## Table of shear modulus, Debye temperature and longitudinal speed of sound for crystals that contain thorium

We ran PET-OMat-S calculations in UPET for 11 crystals that contain thorium. The table shows the resulting shear modulus, Debye temperature and longitudinal speed of sound.

| crystal | structure | shear modulus (GPa) | elastic Debye temperature (K) | longitudinal speed of sound (km/s) |
|---|---|---|---|---|
| ThAl8Pd4 | I4/mmm | 64.6 | 403.2 | 5.573 |
| ThCr2Si2 | I4/mmm | 60.9 | 365.0 | 5.231 |
| ThV2H2 | P6/mmm | 48.2 | 334.4 | 4.326 |
| ThAs2 | P4/nmm | 37.0 | 237.4 | 4.000 |
| ThPt2Ge2 | P4/nmm | 23.5 | 168.2 | 3.644 |
| ThCo2 | P6/mmm | 30.6 | 215.3 | 3.628 |
| ThAl | Cmcm | 26.4 | 202.2 | 3.598 |
| ThCoPb | P-62m | 38.4 | 209.2 | 3.534 |
| ThInTe | P4/nmm | 29.5 | 196.4 | 3.447 |
| Th2BiN2 | I4/mmm | 36.3 | 221.6 | 3.420 |
| Th2Cu | I4/mcm | 17.6 | 141.9 | 2.796 |

The highest longitudinal speed of sound in the table belongs to ThAl8Pd4, at 5.573 km/s. The lowest belongs to Th2Cu, at 2.796 km/s. Crystals with a higher Debye temperature mostly have a higher longitudinal speed of sound as well. An example against the trend: Th2BiN2 has a Debye temperature of 221.6 K, ThPt2Ge2 one of 168.2 K. The longitudinal speed of sound of Th2BiN2 is 3.420 km/s, which is lower than 3.644 km/s for ThPt2Ge2.